This table gives calculated band gap and effective hole mass for 16 crystals that contain germanium. The calculations used PBE and were run in GPAW 26.7.0. Structural relaxation preceded the calculations and was carried out with PBEsol.

| crystal | band gap (eV) | hole mass (mₑ) |
|---|---|---|
| GeF2 (P2_12_12_1) | 3.9 | 1.703 |
| GeSnF4 (C222_1) | 3.5 | 1.786 |
| ZrHfTiGeO8 (I-4) | 3.2 | 2.087 |
| Zn4SiGeO8 (I-4) | 2.4 | 2.802 |
| SiGe3O8 (Immm) | 2.3 | 1.296 |
| Mg2GeSnN4 (Pc) | 1.9 | 0.501 |
| HfSi2GeO8 (I-4m2) | 1.6 | 1.997 |
| SiGeSn2O8 (P2/m) | 1.5 | 1.411 |
| Li2GeN2 (I4/mmm) | 1.4 | 1.137 |
| ZrGeO4 (Cmmm) | 1.4 | 1.739 |
| MgCdGe2P4 (I-4) | 1.4 | 0.257 |
| GeSnSeS (Pmc2_1) | 0.7 | 0.319 |
| BaLiAgGeSe4 (I-4) | 0.6 | 0.569 |
| Si6GeSn3C2 (P3) | 0.6 | 0.332 |
| GePbTeS (R3m) | 0.5 | 0.120 |
| Si14GeSn (P-42m) | 0.3 | 0.214 |

- There is a general tendency for the effective hole mass to be larger when the band gap is larger.
- Against this tendency, the effective hole mass of Mg2GeSnN4 is smaller than that of ZrGeO4, 0.501 mₑ as opposed to 1.739 mₑ, even though Mg2GeSnN4 has the larger band gap of the two (1.9 eV as opposed to 1.4 eV).
- The comparison of MgCdGe2P4 with BaLiAgGeSe4 also runs against the tendency. With a band gap of 1.4 eV, compared with 0.6 eV for BaLiAgGeSe4, MgCdGe2P4 has the larger band gap of the two, but its effective hole mass is smaller: 0.257 mₑ against 0.569 mₑ.
- The largest effective hole mass belongs to Zn4SiGeO8 (2.802 mₑ), the smallest to GePbTeS (0.120 mₑ).

Measured band gaps are usually larger than those obtained with PBE.